We report here the maximum gap near the Fermi level and maximum atomic spin moment of 9 point defects in crystals that contain indium. Each value comes from a PBE calculation run in VASP.

```
crystal   crystal structure                        defect  max. gap near the Fermi level (eV)  max. spin moment of an atom (μB)
ScInCdO4               Imma  Cd vacancy, cell of 27 atoms                                 1.6                               0.4
In2O3                  R-3c  In vacancy, cell of 29 atoms                                 0.8                               0.5
AlInSbAs               Pmm2  Sb vacancy, cell of 31 atoms                                 0.4                               0.0
GaInN2                  R3m  In vacancy, cell of 27 atoms                                 0.4                               0.5
InS                       –               5.56% Sb, sheet                                 1.2                               0.2
ScZnInO4               Imma  In vacancy, cell of 27 atoms                                 2.2                               0.4
GaInO3                  R32    Mo-doped, cell of 40 atoms                                 1.6                               2.3
CuInS2             P6_3/mmc    Ni-doped, cell of 32 atoms                                 0.2                               0.8
InPS4                   I-4  In vacancy, cell of 29 atoms                                 1.0                               0.2
```

For these crystals, knowing the maximum atomic spin moment says little about the maximum gap near the Fermi level. Crystals that contain oxygen, of which there are 4, show a mean maximum gap near the Fermi level of 1.6 eV, while the other crystals average 0.6 eV. The maximum gap near the Fermi level ranges from 0.2 eV for Ni-doped CuInS2 to 2.2 eV for the In vacancy in ScZnInO4.